# A table of crystals of three elements with their maximum zone-centre phonon frequency without LO shift, minimum optical phonon frequency, density and band gap

This table holds calculated maximum zone-centre phonon frequency without LO shift, minimum optical phonon frequency, density and band gap for 6 crystals of three elements. The method was RPBE, run in GPAW 26.7.0.

| crystal | structure | max. phonon at Γ, no LO shift (cm⁻¹) | min. optical phonon at Γ (cm⁻¹) | density (g/cm³) | band gap (eV) |
|---|---|---|---|---|---|
| AlGaBi2 | P-4m2 | 271 | 38.09 | 6.2 | 0.000 |
| Al2AsP | P-4m2 | 397 | 123.63 | 2.9 | 1.389 |
| SrAuAs | P6_3/mmc | 142 | 45.20 | 7.5 | 0.000 |
| YPtBi | half-Heusler | 150 | 104.16 | 10.5 | 0.000 |
| TiPtGe | half-Heusler | 230 | 185.88 | 9.6 | 0.852 |
| Al2PN | P3m1 | 620 | 149.18 | 2.6 | 0.000 |

On the whole, a crystal with a higher density has a lower maximum zone-centre phonon frequency without LO shift. This is a tendency, not a law. YPtBi and SrAuAs break the pattern. With 10.5 g/cm³ against 7.5 g/cm³, YPtBi has the higher density. Its maximum zone-centre phonon frequency without LO shift of 150 cm⁻¹ is higher than the 142 cm⁻¹ of SrAuAs. The highest density belongs to YPtBi, with 10.5 g/cm³. The lowest density belongs to Al2PN, with 2.6 g/cm³. Take the averages. The 3 crystals that contain aluminium come to 3.9 g/cm³ in density, and the rest to 9.2 g/cm³.